Below are 10 crystals of the NiAs type with their shear modulus, lattice parameter c and density, each calculated with PET-OMat-S using UPET.

```json
[
  {"crystal": "InP", "shear modulus (GPa)": 15, "c (Å)": 6.6440, "density (g/cm³)": 5.592},
  {"crystal": "YSb", "shear modulus (GPa)": 35, "c (Å)": 7.4921, "density (g/cm³)": 5.658},
  {"crystal": "InAs", "shear modulus (GPa)": 10, "c (Å)": 6.9836, "density (g/cm³)": 6.532},
  {"crystal": "InSb", "shear modulus (GPa)": 6, "c (Å)": 7.4103, "density (g/cm³)": 6.634},
  {"crystal": "ZrSe", "shear modulus (GPa)": 86, "c (Å)": 7.5768, "density (g/cm³)": 7.075},
  {"crystal": "NiSe", "shear modulus (GPa)": 27, "c (Å)": 5.1953, "density (g/cm³)": 7.425},
  {"crystal": "MoC", "shear modulus (GPa)": 220, "c (Å)": 5.7009, "density (g/cm³)": 8.540},
  {"crystal": "AuSi", "shear modulus (GPa)": 9, "c (Å)": 5.6761, "density (g/cm³)": 10.133},
  {"crystal": "AuSn", "shear modulus (GPa)": 19, "c (Å)": 5.5911, "density (g/cm³)": 10.983},
  {"crystal": "TaC", "shear modulus (GPa)": 142, "c (Å)": 5.5586, "density (g/cm³)": 13.559}
]
```

At 13.559 g/cm³, the density of TaC is the highest in the table. The lowest density belongs to InP, with 5.592 g/cm³. In most pairs of crystals, the one with the larger lattice parameter c has the lower density.

Against the trend, the density of ZrSe is higher than that of InP, 7.075 g/cm³ against 5.592 g/cm³, although its lattice parameter c is larger, 7.5768 Å against 6.6440 Å. The tendency fails for AuSi and NiSe too. Here AuSi has the larger lattice parameter c, 5.6761 Å against 5.1953 Å, but its density (10.133 g/cm³) is higher than that of NiSe (7.425 g/cm³). The density climbs steadily along InP 5.592 g/cm³, InAs 6.532 g/cm³, InSb 6.634 g/cm³, where a single element descends its group. The mean density is 6.253 g/cm³ for the 3 crystals that contain indium and 9.053 g/cm³ for all other entries.